# Crystals of space group P3m1: transverse speed of sound, formation energy and bulk modulus

The transverse speed of sound, formation energy and bulk modulus given here for 13 crystals of space group P3m1 came from PET-OMat-S+D3(BJ) calculations run in UPET.

\begin{tabular}{lrrr}
\hline
crystal & transverse speed of sound (km/s) & formation energy (eV/atom) & bulk modulus (GPa) \\
\hline
GaIn2Sb3 & 1.87 & -0.031 & 44.2 \\
Ga5InSb6 & 2.12 & -0.062 & 48.4 \\
Hg3Te2Se & 1.26 & -0.098 & 40.7 \\
Al2SbAs & 2.80 & -0.193 & 61.6 \\
Al2GaSbAs2 & 2.79 & -0.229 & 62.2 \\
Ga5InAs6 & 2.54 & -0.249 & 63.0 \\
Cd2AsI & 1.28 & -0.268 & 27.5 \\
Zn2Hg2TeSe2S & 1.56 & -0.341 & 51.9 \\
Ga5InP6 & 3.18 & -0.342 & 77.4 \\
AlGa2In3N6 & 3.41 & -0.395 & 148.5 \\
Zn2TeSe & 2.00 & -0.492 & 54.2 \\
SrGaGeH & 2.90 & -0.536 & 52.6 \\
MgZnSe2 & 2.13 & -0.924 & 55.2 \\
\hline
\end{tabular}

In most pairs of crystals, the one with the higher transverse speed of sound also had the higher bulk modulus. SrGaGeH and Ga5InAs6 did not fit this. The transverse speed of sound of SrGaGeH was higher (2.90 km/s against 2.54 km/s), but its bulk modulus, 52.6 GPa, was lower than the 63.0 GPa of Ga5InAs6. The bulk modulus ranged from 27.5 GPa for Cd2AsI to 148.5 GPa for AlGa2In3N6.